Here we have 16 point defects in crystals that contain titanium, and for each one the table lists the maximum atomic spin moment and distance to the site's neighbours, which we calculated with PBE in Quantum ESPRESSO.

| crystal | crystal structure | defect | max. spin moment of an atom (μB) | mean distance to neighbours (Å) |
|---|---|---|---|---|
| TiO2 | I4_1/amd | N-doped, +2.4% biaxial strain in the (001) plane, cell of 30 atoms | 0.5 | 2.0175 |
| BaTiO3 | Amm2 | 8.33% Cl | 0.3 | 2.4415 |
| TiFeSb | half-Heusler | Zr-doped, cell of 24 atoms | 1.4 | 2.6442 |
| Ba2TiPbO6 | Fm-3m | 16.7% N | 0.6 | 2.1153 |
| TiSiC2 | R3m | Nb-doped, cell of 28 atoms | 0.1 | 2.0453 |
| Ba2ZrTiO6 | P4mm | N-doped, cell of 40 atoms | 0.5 | 2.1610 |
| HfTi3O8 | P2/m | 12.5% F | 0.3 | 2.1665 |
| TiCl3 | – | Pb-doped, sheet, cell of 32 atoms | 0.7 | 2.8386 |
| TiCoSi | P-62m | 11.1% Ge | 0.0 | 2.5342 |
| TiAlCoPt | Pmmm | 25% Sc | 0.9 | 2.7999 |
| Hf3TiO8 | I-42m | La-doped, cell of 24 atoms | 0.2 | 2.4447 |
| TiMoN2 | P3m1 | 25% O | 0.0 | 2.2276 |
| HfTiO4 | Pmma | 12.5% N | 0.6 | 2.1082 |
| TiFeO3 | R3c | Mg-doped, cell of 40 atoms | 3.3 | 2.0975 |
| Ti3NiO6 | R3 | Mg-doped, cell of 40 atoms | 1.1 | 2.1113 |
| TiVO3 | R3c | Hf-doped, cell of 40 atoms | 1.5 | 2.0985 |

So here the distance to the site's neighbours doesn't follow the maximum atomic spin moment in any obvious way.